Given below are effective hole mass and mean nearest-neighbour distance of 12 crystals of space group I4/mmm, as calculated with PBEsol using VASP 6.6.1. Calculations like these leave open whether all of the crystals can be made. Some of them are only known on paper.

```
crystal	hole mass (mₑ)	mean nearest-neighbour distance (Å)
Mg3H2Cl4	0.9	2.13
Na3Ca2Cl7	2.7	2.70
SrCaGa2H2F8	7.4	1.93
Li2GeN2	1.1	1.84
MgSn2SeS2	0.2	2.69
Cs2Sn2BrCl5	0.1	3.00
Zn2CdBr4F2	0.9	2.32
Sr3Sc2S6	0.6	2.56
Ca2SnO4	1.2	2.06
Ca8Sb4H2O	0.4	2.58
Ca3SeO2	0.4	2.37
Cs2AgBiI2Br4	0.3	3.05
```

A tendency is seen: as the mean nearest-neighbour distance rises, the effective hole mass mostly falls. Compare Na3Ca2Cl7 (mean nearest-neighbour distance 2.70 Å, effective hole mass 2.7 mₑ) with Ca3SeO2 (mean nearest-neighbour distance 2.37 Å, effective hole mass 0.4 mₑ). Na3Ca2Cl7 has the larger mean nearest-neighbour distance, yet the larger effective hole mass. The largest mean nearest-neighbour distance is found for Cs2AgBiI2Br4 (3.05 Å), the smallest for Li2GeN2 (1.84 Å).